The densities of states near the Fermi level of crystals of three elements

Using VASP with revTPSS, the densities of states near the Fermi level were calculated for 16 crystals of three elements, and the table below gives the values. Relaxed structures were taken from a prior step with r2SCAN. The mean atomic mass follows from the chemical formula alone and is not a result of the calculations.

| crystal | mean atomic mass (u) | DOS within 0.2 eV of the Fermi level (states/eV per atom) |
|---|---|---|
| MgSc2C2 (P-3m1) | 27.6 | 0.06 |
| CoPdSi (P6_3/mmc) | 64.5 | 0.61 |
| V2AlC (P6_3/mmc) | 35.2 | 0.55 |
| Nb5CN4 (R-3m) | 53.3 | 0.41 |
| CaCu2Sn2 (C2/m) | 80.9 | 0.36 |
| HfWC2 (P-6m2) | 96.6 | 0.31 |
| YB2C2 (P4/mbm) | 26.9 | 0.18 |
| HgNO3 (R3m) | 52.5 | 0.24 |
| Zr2HfN3 (Immm) | 67.2 | 0.32 |
| Nb3Al2Mo3 (Pmm2) | 77.6 | 0.92 |
| Na6HgSn2 (C2/m) | 64.0 | 0.16 |
| LuAgSi (P-62m) | 103.6 | 0.15 |
| Al2NiCu (P4mm) | 44.1 | 0.31 |
| Bi2SbS3 (P-3m1) | 106.0 | 0.52 |
| Cu3Ag3Sn2 (Pmm2) | 94.0 | 0.27 |
| CdSn2As2 (R-3m) | 99.9 | 0.29 |

No clear relation between mean atomic mass and density of states near the Fermi level appears in this table. CoPdSi and Na6HgSn2 have nearly the same mean atomic mass, 64.5 u and 64.0 u, but clearly different density of states near the Fermi level, 0.61 states/eV per atom and 0.16 states/eV per atom. The density of states near the Fermi level spans from 0.06 states/eV per atom for MgSc2C2 up to 0.92 states/eV per atom for Nb3Al2Mo3. Averaged over the 3 crystals that contain aluminium, the density of states near the Fermi level is 0.59 states/eV per atom. For the remaining crystals the mean is 0.30 states/eV per atom.